# Summary of computed effective electron mass and band gap for crystals that contain tin

Calculations with revPBE, carried out in SIESTA, gave the effective electron mass and band gap of 8 crystals that contain tin shown in the table. Before the properties were calculated, each structure had been relaxed at the PBEsol level. The mean atomic mass column was determined from the composition alone and did not depend on the calculations.

| crystal | electron mass (mₑ) | band gap (eV) | mean atomic mass (u) |
|---|---|---|---|
| HfTiSn2O6 (Amm2) | 1.0 | 2.0 | 55.98 |
| Sr3HfSnO7 (I4mm) | 0.5 | 3.1 | 56.00 |
| TiSnPb2O6 (Amm2) | 0.4 | 2.3 | 67.70 |
| Mg2SiSnN4 (I-4) | 0.3 | 2.3 | 31.43 |
| BaAl2SnO6 (I-42m) | 0.3 | 0.9 | 40.60 |
| Si2GeSn3N8 (Pm) | 0.3 | 1.3 | 42.64 |
| Ge2SnN4 (R3m) | 0.1 | 1.1 | 45.71 |
| Ge3Sn3N8 (R-3m) | 0.1 | 0.6 | 49.01 |

Of the crystals in the table, Sr3HfSnO7 had the largest band gap (3.1 eV) and Ge3Sn3N8 the smallest band gap (0.6 eV). When the crystals were compared pairwise, the one with the larger band gap usually also had the larger effective electron mass.

Compared with HfTiSn2O6, TiSnPb2O6 had a larger band gap (2.3 eV against 2.0 eV) but a smaller effective electron mass (0.4 mₑ against 1.0 mₑ), contrary to the trend. Averaged over the 3 crystals that contain germanium, the band gap was 1.0 eV, whereas the average over the rest was 2.1 eV.